**Hydrogen interstitials in crystals that contain oxygen, computed maximum shift of a host atom and defect formation energy**

The table below lists the maximum shift of a host atom and defect formation energy of 9 hydrogen interstitials in crystals that contain oxygen, calculated with MACE-MPA-0 in MACE 0.3.16.

| crystal | crystal structure | defect | max. shift of a host atom (Å) | defect formation energy (eV) |
|---|---|---|---|---|
| SiO2 | C2 | H interstitial, cell of 25 atoms | 0.019 | 2.168 |
| MgZnO2 | P3m1 | H interstitial, cell of 37 atoms | 0.736 | 1.039 |
| GaBO3 | R-3c | H interstitial, cell of 41 atoms | 0.188 | 0.358 |
| NbO | Pm-3m | H interstitial, cell of 25 atoms | 0.104 | 0.248 |
| HfO2 | P4_2/mnm | H interstitial, cell of 25 atoms | 0.314 | 0.148 |
| Al2GaInO6 | Cm | H interstitial, cell of 31 atoms | 0.208 | 0.147 |
| Mg2Zn2CdO5 | R3m | H interstitial, cell of 31 atoms | 0.350 | 0.111 |
| CuO | P4_2/mmc | H interstitial, cell of 33 atoms | 0.929 | 0.030 |
| In2SiGeO7 | Cm | H interstitial, cell of 34 atoms | 0.899 | -0.608 |

On the whole, the maximum shift of a host atom is smaller where the defect formation energy is higher, though the tendency is not strict. The tendency does not hold for the H interstitial in MgZnO2 and the H interstitial in Al2GaInO6. Although the defect formation energy of the H interstitial in MgZnO2 is higher (1.039 eV, compared with 0.147 eV), its maximum shift of a host atom of 0.736 Å is larger than the 0.208 Å of the H interstitial in Al2GaInO6.

The energies listed are those of neutral defects, referenced to atoms exchanged with the pure elements.